A computational survey of density of states near the Fermi level, lattice parameter a, maximum atomic spin moment and degree of spin polarisation near the Fermi level in crystals of space group P4mm that contain platinum

Using GPAW at the PBEsol level, we have calculated the density of states near the Fermi level, lattice parameter a, maximum atomic spin moment and degree of spin polarisation near the Fermi level of 9 crystals of space group P4mm that contain platinum. The results are collected in the table below.

| crystal | DOS within 0.2 eV of the Fermi level (states/eV per atom) | a (Å) | max. spin moment of an atom (μB) | degree of spin polarisation (%) |
|---|---|---|---|---|
| CoNiCu3Pt | 1.0 | 2.623 | 1.7 | 58.32 |
| CoNiPtRu3 | 1.4 | 2.631 | 0.9 | 3.28 |
| Co2Ni2Pt3Ru | 1.2 | 2.644 | 1.8 | 34.94 |
| Fe3CoNiPt | 1.0 | 2.646 | 2.7 | 63.18 |
| FeCo2Ni2Pt3 | 1.3 | 2.662 | 2.7 | 54.65 |
| CoCu2Pt | 0.7 | 2.663 | 1.7 | 41.27 |
| Co2Ni2PdPt3 | 1.3 | 2.663 | 1.9 | 60.83 |
| MnFe2Pd5Pt2 | 1.0 | 2.740 | 3.6 | 26.20 |
| MnFePdPt | 0.7 | 2.756 | 3.5 | 40.54 |

Values of the lattice parameter a range from 2.623 Å for CoNiCu3Pt to 2.756 Å for MnFePdPt. In broad terms, the maximum atomic spin moment tends to be larger where the lattice parameter a is larger. Comparing CoCu2Pt with Fe3CoNiPt illustrates a departure from the trend. With a lattice parameter a of 2.663 Å against 2.646 Å, CoCu2Pt might be expected to follow the pattern, yet its maximum atomic spin moment of 1.7 μB is smaller than the 2.7 μB found for Fe3CoNiPt. The 3 crystals that contain palladium have a mean lattice parameter a of 2.720 Å, compared with 2.645 Å for the remainder.